Computed band gap, density of states near the Fermi level and surface energy of selected films that contain oxygen

This table contains calculated values of band gap, density of states near the Fermi level and surface energy for 14 films that contain oxygen. All calculations were done in GPAW 26.7.0 using PBEsol.

| crystal | crystal structure | film | band gap (eV) | DOS within 0.2 eV of the Fermi level (states/eV per atom) | surface energy (J/m²) |
|---|---|---|---|---|---|
| WMoO4(100) | Cmmm | 13.9 Å | 0.00 | 0.4 | 1.70 |
| CoSb2O6(100) | P4_2/mnm | 7.0 Å | 0.00 | 0.3 | 1.26 |
| TaNb3O8(100) | Cmmm | 3.5 Å | 0.00 | 0.6 | 1.45 |
| IrO2(001) | I4_1/amd | 9.6 Å | 0.00 | 0.8 | 1.48 |
| TiRuO4(110) | I4_1md | 6.9 Å | 0.00 | 0.8 | 1.39 |
| VRuO4(010) | P2_1/c | 4.8 Å | 0.00 | 0.7 | 1.07 |
| MnO(001) | rock salt | 8.7 Å | 0.00 | 0.4 | 0.58 |
| VO2(100) | rutile | 4.6 Å | 0.00 | 0.4 | 0.84 |
| MgFeO2(11-20) | R-3m | 8.9 Å | 0.00 | 0.2 | 1.64 |
| Ti2NO(11-20) | R-3m | 6.0 Å | 0.00 | 0.8 | 2.62 |
| TaFeO4(001) | P2_1/c | 10.2 Å | 0.00 | 0.4 | 1.18 |
| CuO(101) | P4_2/mmc | 5.1 Å | 0.00 | 0.7 | 0.64 |
| OsO2(100) | rutile | 8.9 Å | 0.00 | 0.5 | 2.10 |
| NbVO4(110) | I4_1md | 7.0 Å | 0.00 | 0.5 | 1.03 |

The surface energy is highest for Ti2NO(11-20) (2.62 J/m²) and lowest for MnO(001) (0.58 J/m²). Comparing the density of states near the Fermi level with the surface energy for these crystals gives no clear relation.